Below are the mean nearest-neighbour distance, ionisation energy and electron affinity of 8 films that contain aluminium. We calculated them with PBEsol, using Quantum ESPRESSO.

```
crystal           crystal structure                    film  mean nearest-neighbour distance (Å)  ionisation energy (eV)  electron affinity (eV)
Al2GaP2N(010)                     –  12 Å, N at the surface                               2.1643                     4.8                    4.03
AlGaInN3(100)                  C2/m                  15.0 Å                               2.0393                     6.5                    6.46
Al2In2BAs5(010)                  Cm                   7.9 Å                               2.3285                     5.2                    4.33
Al2BSbAs2(100)                 Imm2                   7.8 Å                               2.2268                     5.3                    4.58
AlGa2In2P5(010)                Imm2                   6.0 Å                               2.3977                     5.2                    5.02
Al2GaInN4(010)                   Cm                   8.1 Å                               1.8905                     5.5                    4.09
Al2O3(11-20)                    R3m                   4.5 Å                               1.7737                     6.4                    3.55
Al2GaInO6(10-10)              P-3m1                   8.2 Å                               1.8820                     6.1                    4.39
```

Crystals with a higher ionisation energy tend to have a smaller mean nearest-neighbour distance. The rule is not strict. Compare AlGaInN3(100) and Al2GaInO6(10-10). AlGaInN3(100) has the higher ionisation energy, 6.5 eV against 6.1 eV. But its mean nearest-neighbour distance, 2.0393 Å, is larger than the 1.8820 Å of Al2GaInO6(10-10).